# Values of mean nearest-neighbour distance and surface energy in films with (001) faces

Below are calculated mean nearest-neighbour distance and surface energy for 13 films with (001) faces. The values come from r2SCAN+SOC calculations run in the unnamed plane-wave code.

```
crystal,crystal structure,film,mean nearest-neighbour distance (Å),surface energy (J/m²)
La2BiTe(001),I4_1/amd,9.7 Å,3.21,0.473
InTe(001),rock salt,15.7 Å,3.08,0.251
Nb(001),bcc,8.2 Å,2.75,2.427
Pd(001),fcc,5.8 Å,2.74,1.750
Pt(001),fcc,5.9 Å,2.74,2.090
Nb2W(001),I4/mmm,4.9 Å,2.71,2.580
Cu3Sn(001),Pmmn,4.8 Å,2.55,0.805
HfC(001),rock salt,11.6 Å,2.27,1.878
ZrN(001),rock salt,9.1 Å,2.21,1.617
Hf2TiCN2(001),I4/mmm,20.6 Å,2.19,1.152
Ta4NbC4(001),I4/m,8.9 Å,2.13,1.939
HfTi4N4(001),I4/m,4.2 Å,2.08,1.625
Rh2WO6(001),P4_2/mnm,18.0 Å,1.93,1.643
```

Sorting by surface energy leaves the mean nearest-neighbour distance without a recognizable pattern. The mean nearest-neighbour distance ranges from 1.93 Å for Rh2WO6(001) to 3.21 Å for La2BiTe(001).